For 10 crystals of space group Imm2, the band gap and mean nearest-neighbour distance were calculated with TPSS in VASP 6.6.1. The results are listed in the table below.

```
crystal,band gap (eV),mean nearest-neighbour distance (Å)
SnSiO4,2.97,1.6994
Mg3Te2Se,2.33,2.6708
Zn3Cd4Te7,0.92,2.7357
Zn3Cd4Se7,0.83,2.5515
VW3Si4Ge4,0.00,2.6114
Si2Ge2SnC,0.00,2.2452
In3SbAsP,0.00,2.6723
Ge3C,0.00,2.0456
TiNbVN3,0.00,2.1023
TiNbMoN3,0.00,2.1219
```

In this set of crystals, band gap and mean nearest-neighbour distance appear to be unrelated. The mean nearest-neighbour distance is largest for Zn3Cd4Te7 (2.7357 Å) and smallest for SnSiO4 (1.6994 Å).